The volume per atom and density given below for 6 crystals of space group Amm2 were obtained from optB86b-vdW calculations performed with VASP. Unlike the other columns, the mean atomic mass is obtained from the formula alone and not from the calculations.

| crystal | mean atomic mass (u) | volume per atom (Å³) | density (g/cm³) |
|---|---|---|---|
| Ta2WN3 | 98 | 10.6 | 15.32 |
| Ta3CN2 | 97 | 11.7 | 13.82 |
| Al4Sb3As | 69 | 28.1 | 4.05 |
| In4Sb3As | 112 | 33.9 | 5.51 |
| ZrHfRe2Si2 | 116 | 15.9 | 12.18 |
| Ga4Sb3As | 90 | 27.8 | 5.38 |

The volume per atom ranges from 10.6 Å³ for Ta2WN3 to 33.9 Å³ for In4Sb3As. On the whole, the density tends to be lower where the volume per atom is larger. In4Sb3As and Al4Sb3As depart from this trend: In4Sb3As has the larger volume per atom (33.9 Å³ against 28.1 Å³), yet its density is higher (5.51 g/cm³ against 4.05 g/cm³). The mean atomic mass is 112 u for In4Sb3As and 69 u for Al4Sb3As. This difference outweighs the larger volume per atom of In4Sb3As, which is why In4Sb3As is the denser crystal, density being the ratio of mean atomic mass to volume per atom.